# Mean nearest-neighbour distance and layer spacing in a set of sheets that contain tellurium

Calculations with PBE+D3(BJ), performed in GPAW, provide the mean nearest-neighbour distance and layer spacing of the 9 sheets that contain tellurium tabulated below.

```
crystal                        form  mean nearest-neighbour distance (Å)  layer spacing (Å)
BiSbTe2S       parallel, Te over Sb                               2.9574             10.015
Sb2Te2Se       parallel, Se over Sb                               2.9425             10.151
InSbTeSe2   turned 180°, Te over Se                               2.8434             10.359
Sc3BiTe5Se                 2 layers                               2.8136              9.995
HfTeSe      turned 180°, Te over Hf                               2.7384              6.519
TiTeSe         parallel, Se over Te                               2.6085              6.917
TaTeS                      5 layers                               2.5761              6.393
Pt2TeS                     4 layers                               2.4668              6.416
Ni2TeSe                    2 layers                               2.3980              5.426
```

The layer spacing ranges from 5.426 Å for Ni2TeSe to 10.359 Å for InSbTeSe2. The mean nearest-neighbour distance and the layer spacing show a broad tendency to go together. Crystals with a larger mean nearest-neighbour distance mostly also have a larger layer spacing. Against this tendency, BiSbTe2S has a larger mean nearest-neighbour distance than InSbTeSe2 (2.9574 Å and 2.8434 Å) but a smaller layer spacing (10.015 Å and 10.359 Å). Separating out the 3 crystals that contain antimony gives a mean layer spacing of 10.175 Å for this subset and 6.944 Å for the others.